# Volume per atom and density computed for a set of crystals that contain hafnium

Using PET-OMat-S in UPET, we computed the volume per atom and density of 12 crystals that contain hafnium. The table summarizes these results. We list the mean atomic mass for reference. It derives from the formula, not from the calculations.

| crystal | structure | mean atomic mass (u) | volume per atom (Å³) | density (g/cm³) |
|---|---|---|---|---|
| ZrHf3O8 | Cmmm | 62.89 | 10.943 | 9.543 |
| Hf6CN5 | P-3m1 | 96.08 | 11.811 | 13.508 |
| Hf4TiSi2SnO16 | P-4m2 | 49.70 | 11.918 | 6.924 |
| ZrHfC2 | Pmmn | 73.43 | 12.791 | 9.533 |
| KScHf2O6 | P4/mmm | 53.70 | 13.446 | 6.632 |
| Hf4ZnCdO10 | Amm2 | 65.73 | 14.131 | 7.724 |
| HfCo2Sn | Heusler | 103.77 | 15.240 | 11.306 |
| HfCo2Pt2 | I4/mmm | 137.30 | 15.746 | 14.480 |
| HfTiSi2 | Pmmm | 70.63 | 16.237 | 7.224 |
| ZrHf7Si8 | Cmmm | 97.83 | 17.847 | 9.103 |
| Hf4PtSi3 | Pm | 124.16 | 17.899 | 11.519 |
| Hf2SiGe | Pmmm | 114.42 | 18.393 | 10.330 |

Hf2SiGe has the largest volume per atom in the table, at 18.393 Å³. ZrHf3O8 has the smallest, at 10.943 Å³. In most cases, the crystals with a higher mean atomic mass also have a larger volume per atom.

Hf6CN5 and KScHf2O6 run against this trend. Hf6CN5 has the higher mean atomic mass (96.08 u against 53.70 u). Yet its volume per atom is smaller (11.811 Å³ against 13.446 Å³). We separate the 4 crystals that contain oxygen from the rest. Their mean volume per atom is 12.610 Å³, against 15.745 Å³ for the others. Hf6CN5 and ZrHf7Si8 nearly match in mean atomic mass (96.08 u against 97.83 u). In volume per atom they differ clearly (11.811 Å³ against 17.847 Å³).